Table of effective hole mass, formation energy, minimum direct gap and mean nearest-neighbour distance: crystals of space group Cmmm

Calculated values of effective hole mass, formation energy, minimum direct gap and mean nearest-neighbour distance follow for 8 crystals of space group Cmmm. Method: r2SCAN. Program: VASP.

```
crystal,hole mass (mₑ),formation energy (eV/atom),minimum direct gap (eV),mean nearest-neighbour distance (Å)
YSc2AlN4,0.4,-1.840,0.6,2.21
SnSiO4,1.4,-2.267,3.0,1.83
HfSiGe2O8,1.7,-2.538,3.0,1.86
ScSbO4,1.7,-2.614,2.3,2.00
HfSi2SnO8,1.5,-2.739,3.6,1.84
LaNbO4,1.3,-3.203,2.8,2.05
La4TeSO4,0.7,-3.377,2.9,2.59
SrCaZr2O6,1.3,-3.591,3.9,2.18
```

The mean nearest-neighbour distance ranges from 1.83 Å for SnSiO4 to 2.59 Å for La4TeSO4. Broadly, as the effective hole mass rises here, the mean nearest-neighbour distance falls. Not every pair follows the tendency. ScSbO4 has a larger effective hole mass than SnSiO4 (1.7 mₑ and 1.4 mₑ), but its mean nearest-neighbour distance is larger (2.00 Å and 1.83 Å).